The band gap and volume per atom of 8 crystals that contain phosphorus are given below. These values come from calculations with r2SCAN+rVV10 in VASP 6.6.1.

```
crystal,structure,band gap (eV),volume per atom (Å³)
Mo3As2P,P-62c,0.0,15.51
LiYPCl,R3m,2.2,22.06
Ca3AsP,Pm-3m,0.6,31.30
Ga4Sb3P,P-43m,0.2,26.17
AlGaPN,R3m,0.0,15.41
B3PN2,R32,2.0,12.50
B6P5N,P-62m,0.6,15.93
AlInP2,Cm,1.8,22.74
```

The volume per atom ranges from 12.50 Å³ for B3PN2 to 31.30 Å³ for Ca3AsP. So Ca3AsP has the largest value, and B3PN2 has the smallest. Sorting by the band gap does not put the volume per atom in any clear order. The two quantities appear unrelated here. Split the table into two groups. The 3 crystals that contain nitrogen have a mean volume per atom of 14.61 Å³. The others have a mean of 23.56 Å³.